The table lists the electron affinity and ionisation energy of 8 films with (010) faces. The values were calculated with PBE+D3 in SIESTA 5.4.2. Before the calculations, all structures were relaxed with PBE.

```
crystal        crystal structure    film  electron affinity (eV)  ionisation energy (eV)
Cs2BrCl(010)                C2/m  10.2 Å                    0.80                     5.0
Mg4CdO5(010)                Immm   6.6 Å                    2.68                     4.9
Ca2PbO4(010)                Pbam   5.0 Å                    3.06                     4.8
ZnCdHgS3(010)                 Cm   8.1 Å                    4.07                     5.8
Cd3TeSeS(010)               Imm2   8.8 Å                    4.10                     5.4
Al2AsP(010)                   Cm   7.9 Å                    4.11                     5.4
AlInO3(010)                   Cc   9.2 Å                    4.52                     6.5
Au2S3(010)                  Fdd2   3.6 Å                    5.78                     5.8
```

Crystals with a larger electron affinity mostly have a higher ionisation energy as well. Ca2PbO4(010) goes against this tendency when set beside Cs2BrCl(010). Its electron affinity is larger (3.06 eV against 0.80 eV). Its ionisation energy is lower (4.8 eV against 5.0 eV).